**Calculated formation energy, lattice parameter a and density of crystals of space group P-62m that contain tellurium**

Using GPAW with PBE, we computed the formation energy, lattice parameter a and density of 6 crystals of space group P-62m that contain tellurium, and the table reports the results. The mean atomic mass is given for reference and follows from the formula, not from the calculations.

| crystal | formation energy (eV/atom) | a (Å) | density (g/cm³) | mean atomic mass (u) |
|---|---|---|---|---|
| Lu3CuTe2S3 | -1.078 | 9.38 | 4.762 | 104.43 |
| In3CuTe2S3 | -0.207 | 9.35 | 4.061 | 84.38 |
| KNa2Te3 | -0.729 | 8.97 | 3.574 | 77.98 |
| Sc3CuTe2S3 | -1.046 | 9.10 | 3.061 | 61.09 |
| Zn5TeC2 | 0.337 | 6.36 | 5.868 | 59.82 |
| Al3CuTe2S3 | -0.418 | 8.82 | 3.217 | 55.10 |

A larger lattice parameter a is mostly accompanied by a higher mean atomic mass in this set, though not in every case. An example that departs from the trend is Sc3CuTe2S3. Its lattice parameter a of 9.10 Å lies above the 8.97 Å of KNa2Te3, yet its mean atomic mass is lower: 61.09 u against 77.98 u. The values of the lattice parameter a span a range between Zn5TeC2, at 6.36 Å, and Lu3CuTe2S3, at 9.38 Å.